For this exercise we took 8 crystals of space group P2/m that contain tellurium and calculated their density and lattice parameter a with LDA, using CP2K. The results are in the table. Unlike the other columns, the mean atomic mass needed no calculation. We worked it out from the formula.

```
crystal      density (g/cm³)   a (Å)  mean atomic mass (u)
Al4Te3Se3                5.0  6.5995                    73
Sc4Te3Se3                5.2  6.7774                    80
ZrTiTe4                  6.7  6.4841                   108
Sb4Te3Se3                6.4  7.1762                   111
Zr2TiMoTe8               7.1  6.4948                   112
BiSbTeSeS                6.9  7.1243                   114
ZrTiSn2Te8               6.6  7.2560                   116
GeSnSb8Te14              6.7  7.4330                   123
```

Next we compared the lattice parameter a with the mean atomic mass. Crystals with a larger lattice parameter a mostly had a higher mean atomic mass as well, though not in every case. The trend did not hold for every pair. Al4Te3Se3 had the larger lattice parameter a (6.5995 Å against 6.4841 Å), yet its mean atomic mass (73 u) was lower than that of ZrTiTe4 (108 u). We found a further exception when we compared Sc4Te3Se3 with Zr2TiMoTe8. The lattice parameter a of Sc4Te3Se3 was larger, at 6.7774 Å against 6.4948 Å, while its mean atomic mass was lower, at 80 u against 112 u. Looking down the lattice parameter a column, we found the largest value for GeSnSb8Te14 (7.4330 Å) and the smallest for ZrTiTe4 (6.4841 Å). The 3 crystals that contain antimony had a mean lattice parameter a of 7.2445 Å. For the other crystals the mean was 6.7224 Å.